## Crystals of space group P-62m that contain hafnium: lattice parameter a, formation energy and density of states near the Fermi level

Listed here are 9 crystals of space group P-62m that contain hafnium with their lattice parameter a, formation energy and density of states near the Fermi level, calculated at the r2SCAN level using GPAW 26.7.0.

```
crystal    a (Å)  formation energy (eV/atom)  DOS within 0.2 eV of the Fermi level (states/eV per atom)
Hf3Cu4Ge2  6.348                     −0.4699                                                       0.31
HfAlNi     6.847                     −0.6796                                                       0.35
HfRhSi     6.463                     −1.0820                                                       0.53
HfRhGe     6.584                     −0.9272                                                       0.58
ScHf5      5.576                     −0.0119                                                       0.63
HfReSi     6.937                     −0.8353                                                       0.25
Hf3Cu4As2  6.340                     −0.5225                                                       0.34
Hf5Cd      5.467                      0.0349                                                       0.67
Hf3Ga2Cu4  6.423                     −0.3553                                                       0.46
```

- Where one crystal has a larger lattice parameter a than another, its formation energy is in most cases lower.
- The tendency does not hold for HfAlNi and HfRhSi. The lattice parameter a is 6.847 Å for HfAlNi and 6.463 Å for HfRhSi, so it is larger for HfAlNi, whereas the formation energy of HfAlNi (−0.6796 eV/atom) is higher than that of HfRhSi (−1.0820 eV/atom).
- The lattice parameter a does not separate HfRhSi and Hf3Ga2Cu4 (6.463 Å against 6.423 Å), but the formation energy does, at −1.0820 eV/atom and −0.3553 eV/atom.